This page collects the density of states near the Fermi level and formation energy of 12 crystals that contain hafnium, as calculated with PBE+D3(BJ) in GPAW. No calculation is needed for the mean atomic mass, which is fixed by the chemical formula.

| crystal | structure | DOS within 0.2 eV of the Fermi level (states/eV per atom) | mean atomic mass (u) | formation energy (eV/atom) |
|---|---|---|---|---|
| ZrHf2TeS5 | P3m1 | 0.2 | 82 | -1.546 |
| Hf2Te2SeS | Pm | 0.2 | 121 | -1.160 |
| HfTiSe4 | P-3m1 | 0.2 | 90 | -1.209 |
| Hf2TaSe3S3 | P3m1 | 0.3 | 97 | -1.310 |
| Hf2TaSeS5 | Cm | 0.3 | 86 | -1.433 |
| HfPt2Te5Se | P3m1 | 0.3 | 143 | -0.591 |
| ZrHfNbS6 | P3m1 | 0.3 | 62 | -1.483 |
| ZrHfNbSe6 | P3m1 | 0.3 | 93 | -1.144 |
| HfTaSe4 | P2/m | 0.4 | 113 | -1.042 |
| HfTeS | P-6m2 | 0.5 | 113 | -1.045 |
| HfMoS4 | Pm | 0.5 | 67 | -1.140 |
| Hf2Br3Cl3 | Cm | 0.7 | 88 | -1.630 |

Broadly speaking, crystals whose formation energy is higher mostly have a higher mean atomic mass too. This does not hold for HfMoS4 and Hf2TaSe3S3. The formation energy of HfMoS4 is higher (-1.140 eV/atom against -1.310 eV/atom), but its mean atomic mass of 67 u is lower than the 97 u of Hf2TaSe3S3. The formation energy of Hf2Te2SeS and of HfMoS4 is nearly identical, at -1.160 eV/atom and -1.140 eV/atom, yet the mean atomic mass is 121 u for Hf2Te2SeS and 67 u for HfMoS4. HfPt2Te5Se has the highest formation energy in the table, at -0.591 eV/atom, while Hf2Br3Cl3 has the lowest formation energy, at -1.630 eV/atom.